Calculated band gaps for crystals that contain silicon

Table of band gaps for 14 crystals that contain silicon. The calculations were done in GPAW with PBE0@PBE. The structures used here were relaxed with PBEsol first. For the mean atomic mass, the formula is all we need, so it isn't a result of the calculations. Calculations of this kind don't show whether all of these crystals can be made, and some exist only on paper.

```
crystal        structure  band gap (eV)  mean atomic mass (u)
SiCO4             P6_3mc          8.318                  17.3
ZrSiO4              P321          7.126                  30.6
K2Si2O5           I4_1/a          6.971                  23.8
Si3SnO8               P2          6.416                  27.6
Na4SiGeO6             Cm          5.917                  24.1
HfSiO4            P2_1/c          5.792                  45.1
SnSiO4              P321          4.798                  35.1
SnSiO4            P2_1/c          4.718                  35.1
Mg4SiGe2SnN8          P1          4.533                  31.3
ZrHfSi2Ge4O16       C2/m          4.412                  36.3
SiGe5N8            F-43m          3.888                  35.9
Si2PbN4               Pm          2.573                  45.6
Si2Ge               C2/m          1.653                  42.9
Si5Ge                 Pm          1.627                  35.5
```

In most cases the crystal with the higher mean atomic mass has the smaller band gap. Not every pair follows it. For HfSiO4 the mean atomic mass is 45.1 u and for Si5Ge it is 35.5 u, but the band gap of HfSiO4 (5.792 eV) is larger than that of Si5Ge (1.627 eV).

ZrSiO4 and Na4SiGeO6 are another exception: ZrSiO4 has the higher mean atomic mass (30.6 u against 24.1 u), yet its band gap is larger than that of Na4SiGeO6 (7.126 eV against 5.917 eV). Mean band gap: 6.052 eV for the 9 crystals that contain oxygen, 2.855 eV for all others.